# Crystals that contain indium: volume per atom, formation energy, c-axis product of resistivity and mean free path and basal-plane Drude plasma energy

Calculations with PBEsol in the unnamed plane-wave code provided the volume per atom, formation energy, c-axis product of resistivity and mean free path and basal-plane Drude plasma energy of 6 crystals that contain indium, which are summarized in the table below.

| crystal | structure | volume per atom (Å³) | formation energy (eV/atom) | c-axis product of resistivity and mean free path (×10⁻¹⁶ Ω m²) | basal-plane Drude plasma energy (eV) |
|---|---|---|---|---|---|
| SrMg2ZnIn | I4mm | 25.34 | −0.23 | 12.19 | 6.0 |
| InAg | P3m1 | 20.36 | 0.05 | 9.54 | 8.1 |
| In2CuRh | P4/mmm | 16.30 | −0.16 | 8.86 | 5.3 |
| NbIn | I4_1/amd | 19.11 | 0.07 | 12.80 | 2.5 |
| In4NiAu | P4/mmm | 21.11 | −0.20 | 11.74 | 7.2 |
| In2AgAu2 | P-3m1 | 20.65 | −0.17 | 16.80 | 6.4 |

The formation energy and the volume per atom tend to move in opposite directions: a higher formation energy usually comes with a smaller volume per atom. An exception is found in InAg and In2CuRh. The formation energy is 0.05 eV/atom for InAg and −0.16 eV/atom for In2CuRh, so InAg has the higher formation energy, while its volume per atom, 20.36 Å³, is larger than that of In2CuRh, 16.30 Å³.